## Crystals of three elements and their mean nearest-neighbour distance and density

For 14 crystals of three elements, mean nearest-neighbour distance and density were calculated with SevenNet 0.13.0 at the SevenNet-l3i5 level, and the results are collected below. As for the mean atomic mass, it is given by the formula rather than computed.

| crystal | mean atomic mass (u) | mean nearest-neighbour distance (Å) | density (g/cm³) |
|---|---|---|---|
| HfVMo2 (P2/m) | 105.33 | 2.6746 | 10.521 |
| Ni3Ru5Ge4 (Pmm2) | 81.00 | 2.4395 | 10.000 |
| Co2NiAg (I4/mmm) | 71.11 | 2.5985 | 9.318 |
| MnRuGe (P6_3/mmc) | 76.21 | 2.5061 | 9.306 |
| Zn3WN4 (Pmn2_1) | 54.50 | 1.9498 | 7.163 |
| TiMoC2 (R-3m) | 41.96 | 2.1696 | 6.773 |
| PbBrF (P4/nmm) | 102.03 | 2.8506 | 6.742 |
| Nb5Al2C3 (R-3m) | 55.45 | 2.3353 | 6.513 |
| Ca3La3Pb2 (R-3m) | 118.92 | 3.5880 | 5.930 |
| ZrTiSe4 (P2_1/m) | 75.83 | 2.6370 | 5.593 |
| TiVSi4 (Amm2) | 35.19 | 2.4867 | 4.228 |
| ZnSiO3 (Pmn2_1) | 28.29 | 1.6722 | 3.308 |
| VSO5 (Pnma) | 23.29 | 1.5615 | 2.850 |
| Na2BrCl (P4/mmm) | 40.33 | 2.9354 | 2.642 |

At 3.5880 Å, the mean nearest-neighbour distance of Ca3La3Pb2 is the largest in the set, while VSO5 comes lowest with 1.5615 Å. Looking across the table, mean nearest-neighbour distance and mean atomic mass tend to rise together, although the trend is not strict.

The trend does not hold for Na2BrCl and Ni3Ru5Ge4. Although Na2BrCl has the larger mean nearest-neighbour distance (2.9354 Å against 2.4395 Å), its mean atomic mass is lower: 40.33 u against 81.00 u. Close in mean nearest-neighbour distance, at 2.4395 Å and 2.4867 Å, Ni3Ru5Ge4 and TiVSi4 still lie well apart in mean atomic mass, with 81.00 u and 35.19 u.